**Point defects in crystals that contain aluminium and their maximum atomic spin moment and change in volume per atom**

The table lists the maximum atomic spin moment and change in volume per atom of 6 point defects in crystals that contain aluminium. All values were calculated with PBE+D3(BJ) in GPAW.

```
crystal    crystal structure                                                                defect  max. spin moment of an atom (μB)  change in volume (%)
AlPS4                  P-42c                                            Sn-doped, cell of 24 atoms                              0.16                 2.031
Al2SeS                 P-6m2                                                               12.5% P                              0.14                -0.855
AlCl3                   C2/m                       25% Zn, −1.5% biaxial strain in the (001) plane                              0.07                 0.106
GaAlP2                   R3m  Ge-doped, +4.5% biaxial strain in the (0001) plane, cell of 28 atoms                              0.08                -0.028
CrAlCl2O2               Pmm2                                                                 25% N                              2.40                 0.206
Al4Se3S                 P3m1                                            Fe-doped, cell of 32 atoms                              2.67                -1.225
```

Of all crystals here, Sn-doped AlPS4 has the largest change in volume per atom, with 2.031 %. At the other end is Fe-doped Al4Se3S, with -1.225 %. In this set, the maximum atomic spin moment does not follow the change in volume per atom in any clear way.